# A table of ionisation energy, electron affinity and band gap for films with (110) faces that contain antimony

The table lists the ionisation energy, electron affinity and band gap of 13 films with (110) faces that contain antimony, which I calculated with r2SCAN in VASP 6.6.1. The crystal structures had been relaxed with PBE before these calculations.

```json
[
  {"crystal": "Ba2AgSb(110)", "crystal structure": "Heusler", "film": "14.8 Å", "ionisation energy (eV)": 3.01, "electron affinity (eV)": 2.563, "band gap (eV)": 0.45},
  {"crystal": "InSb(110)", "crystal structure": "zinc blende", "film": "11.7 Å", "ionisation energy (eV)": 4.75, "electron affinity (eV)": 3.978, "band gap (eV)": 0.77},
  {"crystal": "GaSb(110)", "crystal structure": "–", "film": "9 Å, Sb at the surface", "ionisation energy (eV)": 4.75, "electron affinity (eV)": 4.038, "band gap (eV)": 0.71},
  {"crystal": "Ga5Sb2As3(110)", "crystal structure": "–", "film": "10 Å, Sb at the surface", "ionisation energy (eV)": 4.68, "electron affinity (eV)": 4.075, "band gap (eV)": 0.61},
  {"crystal": "In2SbAs(110)", "crystal structure": "–", "film": "9 Å, As at the surface", "ionisation energy (eV)": 4.97, "electron affinity (eV)": 4.175, "band gap (eV)": 0.80},
  {"crystal": "Al3SbAs2(110)", "crystal structure": "–", "film": "12 Å, Sb at the surface", "ionisation energy (eV)": 5.00, "electron affinity (eV)": 4.227, "band gap (eV)": 0.77},
  {"crystal": "In2SbP(110)", "crystal structure": "–", "film": "9 Å, P at the surface", "ionisation energy (eV)": 5.08, "electron affinity (eV)": 4.413, "band gap (eV)": 0.66},
  {"crystal": "ZnSnSb2(110)", "crystal structure": "I-42d", "film": "9.0 Å", "ionisation energy (eV)": 4.74, "electron affinity (eV)": 4.493, "band gap (eV)": 0.25},
  {"crystal": "Ge6Sb2N4O3(110)", "crystal structure": "–", "film": "9 Å, Sb at the surface", "ionisation energy (eV)": 5.04, "electron affinity (eV)": 4.516, "band gap (eV)": 0.52},
  {"crystal": "BSb(110)", "crystal structure": "–", "film": "8 Å, Sb at the surface", "ionisation energy (eV)": 4.96, "electron affinity (eV)": 4.539, "band gap (eV)": 0.43},
  {"crystal": "Ga2SbP(110)", "crystal structure": "–", "film": "9 Å, P at the surface", "ionisation energy (eV)": 5.07, "electron affinity (eV)": 4.542, "band gap (eV)": 0.52},
  {"crystal": "B2SbP(110)", "crystal structure": "–", "film": "8 Å, P at the surface", "ionisation energy (eV)": 5.01, "electron affinity (eV)": 4.699, "band gap (eV)": 0.31},
  {"crystal": "AlSb(110)", "crystal structure": "zinc blende", "film": "6.6 Å", "ionisation energy (eV)": 5.12, "electron affinity (eV)": 4.911, "band gap (eV)": 0.21}
]
```

Broadly, the ionisation energy rises with the electron affinity across the table, though not in every case. One exception is ZnSnSb2(110): its electron affinity is larger than that of In2SbAs(110) (4.493 eV against 4.175 eV), yet its ionisation energy is lower (4.74 eV against 4.97 eV). Of all entries, AlSb(110) shows the highest ionisation energy, at 5.12 eV, while the lowest ionisation energy belongs to Ba2AgSb(110), at 3.01 eV.